Table of maximum zone-centre phonon frequency without LO shift, elastic constant C13 and elastic constant C11 for crystals that contain aluminium

The following table contains the maximum zone-centre phonon frequency without LO shift, elastic constant C13 and elastic constant C11 of 11 crystals that contain aluminium. These values were obtained by calculation with MACE-MPA-0, run in MACE.

| crystal | max. phonon at Γ, no LO shift (cm⁻¹) | C13 (GPa) | C11 (GPa) |
|---|---|---|---|
| MnAl9HgMo (P-6m2) | 306.1 | 44 | 125.9 |
| SrAl2SnO6 (P-3m1) | 886.2 | 140 | 164.8 |
| YbGdAl2O6 (P-3m1) | 700.0 | 112 | 175.6 |
| V3Al3N8 (P-6) | 791.1 | 92 | 176.6 |
| Mn3Zn2Al (P4/mmm) | 298.9 | 103 | 206.9 |
| AlCuC2O6 (R-3) | 1355.2 | 52 | 230.9 |
| AlFe2BiO6 (R3) | 579.5 | 99 | 262.4 |
| NbAl5Rh4 (P4/mmm) | 362.0 | 146 | 293.6 |
| AlCo2Rh (R-3m) | 305.2 | 104 | 297.3 |
| VAlO3 (R32) | 705.4 | 140 | 341.0 |
| NbAl2Ru3 (P4/mmm) | 346.0 | 127 | 388.7 |

The elastic constant C11 and the maximum zone-centre phonon frequency without LO shift did not appear to be related in any clear way for these crystals. A mean maximum zone-centre phonon frequency without LO shift of 845.3 cm⁻¹ was found for the 5 crystals that contain oxygen, against 401.6 cm⁻¹ for the rest.